**A table of degree of spin polarisation near the Fermi level, density of states near the Fermi level and maximum atomic spin moment for crystals of two elements**

We report the degree of spin polarisation near the Fermi level, density of states near the Fermi level and maximum atomic spin moment of 10 crystals of two elements, calculated at the BLYP level with SIESTA 5.4.2. Structural relaxation was done separately, with PBEsol.

| crystal | structure | degree of spin polarisation (%) | DOS within 0.2 eV of the Fermi level (states/eV per atom) | max. spin moment of an atom (μB) |
|---|---|---|---|---|
| FeO | rock salt | 99 | 0.65 | 3.60 |
| CoPd | C2/m | 79 | 1.14 | 1.85 |
| VPt3 | Cu3Au type | 71 | 1.08 | 1.55 |
| Ni3Pt | Cu3Au type | 67 | 1.57 | 0.66 |
| CoCu3 | Pmmm | 63 | 0.83 | 1.46 |
| CrHg6 | Fm-3m | 13 | 0.45 | 3.81 |
| Fe3Si | Fm-3m | 13 | 0.71 | 2.44 |
| FePt | P4/mmm | 11 | 0.97 | 2.75 |
| Sc7V | P-6m2 | 9 | 1.93 | 1.42 |
| Zr7V | P-6m2 | 6 | 0.99 | 1.24 |

The density of states near the Fermi level and the maximum atomic spin moment broadly move in opposite directions: where the density of states near the Fermi level is higher, the maximum atomic spin moment is mostly smaller. An exception appears for CoPd and CoCu3, where CoPd has the higher density of states near the Fermi level (1.14 states/eV per atom against 0.83 states/eV per atom) but a larger maximum atomic spin moment (1.85 μB against 1.46 μB).